For 6 point defects in crystals that contain aluminium, we collect here the distance to the site's neighbours, change in volume per atom and density of states near the Fermi level as obtained from GAM calculations carried out in VASP 6.6.1.

| crystal | crystal structure | defect | mean distance to neighbours (Å) | change in volume (%) | DOS within 0.4 eV of the Fermi level (states/eV per atom) |
|---|---|---|---|---|---|
| Al5Mo | R-3c | Si-doped, cell of 48 atoms | 2.7233 | -0.7 | 0.294 |
| AlCo2Si2 | P-3m1 | Cd-doped, cell of 45 atoms | 2.4476 | 1.5 | 0.380 |
| Al10WMo | P312 | Zn-doped, cell of 36 atoms | 2.7599 | 0.1 | 0.201 |
| Al2Pt | antifluorite | Ga-doped, cell of 48 atoms | 2.6236 | 0.1 | 0.363 |
| TiAlCu2 | Heusler | 25% V | 2.6229 | -0.4 | 0.562 |
| AlNi | CsCl type | Mo-doped, cell of 32 atoms | 2.5759 | 2.1 | 0.508 |

At one end of the range stands TiAlCu2 with 25% V, with a density of states near the Fermi level of 0.562 states/eV per atom, and at the other Zn-doped Al10WMo, with 0.201 states/eV per atom. The density of states near the Fermi level and the distance to the site's neighbours broadly move in opposite directions: where the density of states near the Fermi level is higher, the distance to the site's neighbours is usually smaller. Among the departures from this tendency is TiAlCu2 with 25% V. Its density of states near the Fermi level of 0.562 states/eV per atom exceeds the 0.380 states/eV per atom of Cd-doped AlCo2Si2, whereas its distance to the site's neighbours (2.6229 Å) is larger than the 2.4476 Å found for Cd-doped AlCo2Si2.